The table lists the band gap and formation energy of 10 crystals that contain germanium. I calculated all values with r2SCAN+D3(BJ) in VASP.

```
crystal,structure,band gap (eV),formation energy (eV/atom)
Ge3Sn,P3m1,0.0,0.059
Ge4TeSe4S3,P3m1,0.0,-0.172
MgGeO3,R-3,4.9,-2.449
SiGeBi2Cl2,Pmm2,0.0,0.032
MgGeO3,Pnma,4.0,-2.364
GeO2,P6_222,4.0,-1.721
BaAl2AuGe,I4mm,0.0,-0.612
GePbAs2,R3m,0.0,0.070
ZnGeCl6,C2,2.9,-1.119
WGe2,I4/mmm,0.0,0.070
```

Averaged over the 3 crystals that contain oxygen, the formation energy is -2.178 eV/atom. For the rest it is -0.239 eV/atom. Where the band gap is larger, the formation energy is mostly lower.